Lattice parameter a and band gap computed for a set of crystals of space group I-42d that contain phosphorus

For 7 crystals of space group I-42d that contain phosphorus, the lattice parameter a and band gap were calculated with LDA using VASP, and the results are given below.

| crystal | a (Å) | band gap (eV) |
|---|---|---|
| CdGeP2 | 5.6752 | 0.82 |
| ZnSnP2 | 5.5796 | 0.83 |
| ZnGeP2 | 5.3830 | 1.02 |
| ZnSiP2 | 5.3173 | 1.13 |
| MgSiP2 | 5.6894 | 1.13 |
| CuPN2 | 4.3721 | 1.85 |
| AgPN2 | 4.7537 | 2.11 |

As a tendency, the band gap was smaller for crystals with a larger lattice parameter a. MgSiP2 was an exception when compared with ZnSnP2. Its lattice parameter a was larger, 5.6894 Å against 5.5796 Å, and yet its band gap was larger, 1.13 eV against 0.83 eV. The largest lattice parameter a was found for MgSiP2, at 5.6894 Å. The smallest lattice parameter a belonged to CuPN2, at 4.3721 Å.

LDA usually underestimates band gaps compared with measured ones.